**Crystals of two elements: Fermi velocity and density of states near the Fermi level**

For 10 crystals of two elements, the table gives the Fermi velocity and density of states near the Fermi level as calculated with WC in SIESTA 5.4.2. The structures come from a prior relaxation with r2SCAN. Unlike the other columns, the mean atomic mass comes directly from the formula rather than from the calculations.

| crystal | structure | mean atomic mass (u) | mean Fermi velocity (×10⁵ m/s) | DOS within 0.2 eV of the Fermi level (states/eV per atom) |
|---|---|---|---|---|
| NbW3 | Cu3Au type | 161.11 | 3.462 | 1.448 |
| W3Mo | Cu3Au type | 161.87 | 4.295 | 1.273 |
| FeTe | NiAs type | 91.72 | 2.775 | 1.080 |
| Ni3Ge | Cu3Au type | 62.18 | 1.443 | 0.599 |
| Ba2N | R-3m | 96.22 | 3.055 | 0.592 |
| CrTe | NiAs type | 89.80 | 3.815 | 0.412 |
| AlCu | R-3m | 45.26 | 9.691 | 0.301 |
| CuAg | R-3m | 85.71 | 12.626 | 0.277 |
| Ca2N | R-3m | 31.39 | 4.998 | 0.277 |
| Sr2N | R-3m | 63.08 | 5.512 | 0.270 |

The highest Fermi velocity belongs to CuAg, with 12.626 ×10⁵ m/s. At the other end, the Fermi velocity of Ni3Ge is lowest, with 1.443 ×10⁵ m/s. The data show a broad trend in which the density of states near the Fermi level is lower where the Fermi velocity is higher. The tendency does not hold for NbW3 and Ni3Ge. With a Fermi velocity of 3.462 ×10⁵ m/s, NbW3 exceeds Ni3Ge (1.443 ×10⁵ m/s) in this respect, but its density of states near the Fermi level of 1.448 states/eV per atom is higher than that of Ni3Ge, which is 0.599 states/eV per atom. Along Ca2N 4.998 ×10⁵ m/s, Sr2N 5.512 ×10⁵ m/s, Ba2N 3.055 ×10⁵ m/s, one element descends its group, while the Fermi velocity follows no consistent direction.